This brief covers 14 films with (001) faces that contain silicon. The density of states near the Fermi level and work function in the table come from my PBE calculations in GPAW.

| crystal | crystal structure | film | DOS within 0.2 eV of the Fermi level (states/eV per atom) | work function (eV) |
|---|---|---|---|---|
| AlNi3Si2(001) | – | 8 Å, Al at the surface | 0.41 | 4.01 |
| TiSi2(001) | – | 7 Å, Si at the surface | 0.46 | 4.43 |
| PdSi(001) | Pnma | 6.2 Å | 0.47 | 4.55 |
| CaSi(001) | – | 8 Å, Ca at the surface | 0.49 | 3.44 |
| NbWMoSi6(001) | – | 10 Å, Nb at the surface | 0.49 | 4.71 |
| BaCaSi2(001) | – | 8 Å, Ba at the surface | 0.52 | 2.12 |
| PdWSi(001) | Pnma | 7.5 Å | 0.52 | 4.59 |
| LaMnSi2(001) | Cmcm | 6.0 Å | 0.53 | 3.54 |
| MnSi(001) | P2_13 | 9.0 Å | 0.54 | 4.25 |
| ZrSi2(001) | Cmcm | 3.7 Å | 0.56 | 4.18 |
| CoPtSi2(001) | P2_1 | 4.8 Å | 0.59 | 4.90 |
| Ta3Si5Ge(001) | C2 | 13.3 Å | 0.63 | 4.25 |
| Ta2WSi6(001) | C222 | 6.6 Å | 0.80 | 4.10 |
| TaSi2(001) | – | 9 Å, Ta at the surface | 0.80 | 4.36 |

The density of states near the Fermi level does not follow the work function in any clear way here.